Crystals that contain copper: density of states near the Fermi level and Fermi velocity

Using WC in FLEUR MaX-R8.1, I worked out the density of states near the Fermi level and Fermi velocity for 13 crystals that contain copper, and these calculated values make up the table below. Before these calculations, the structures were relaxed using a different method, PBEsol. The mean atomic mass was not calculated but simply worked out from each formula.

\begin{tabular}{lrrr}
\hline
crystal & DOS within 0.2 eV of the Fermi level (states/eV per atom) & mean atomic mass (u) & mean Fermi velocity (×10⁵ m/s) \\
\hline
LiAlCu2 (Heusler) & 0.275 & 40 & 11.01 \\
CdCu (Amm2) & 0.321 & 88 & 12.22 \\
Li2CuSb (Heusler) & 0.325 & 50 & 6.56 \\
Al3Cu (I4/mmm) & 0.338 & 36 & 12.70 \\
Cu3Pt (Pmmm) & 0.357 & 96 & 6.67 \\
CuAgPdGe (F-43m) & 0.386 & 88 & 7.44 \\
CuAgAuBi (P3m1) & 0.412 & 144 & 7.65 \\
InCuPd2 (P3m1) & 0.473 & 98 & 5.53 \\
CoCu (P3m1) & 0.593 & 61 & 4.32 \\
CaLiAlCu (F-43m) & 0.610 & 34 & 4.14 \\
CoCuAgSn (F-43m) & 0.694 & 87 & 4.58 \\
InFeCuMo (P4mm) & 0.800 & 83 & 2.95 \\
CuO (wurtzite) & 1.115 & 40 & 2.28 \\
\hline
\end{tabular}

- The Fermi velocity is highest for Al3Cu, at 12.70 ×10⁵ m/s, and lowest for CuO, at 2.28 ×10⁵ m/s.
- In most cases a higher Fermi velocity goes with a lower density of states near the Fermi level.
- CuAgAuBi goes against this. Its Fermi velocity is higher than that of Li2CuSb (7.65 ×10⁵ m/s against 6.56 ×10⁵ m/s), yet its density of states near the Fermi level is higher (0.412 states/eV per atom against 0.325 states/eV per atom).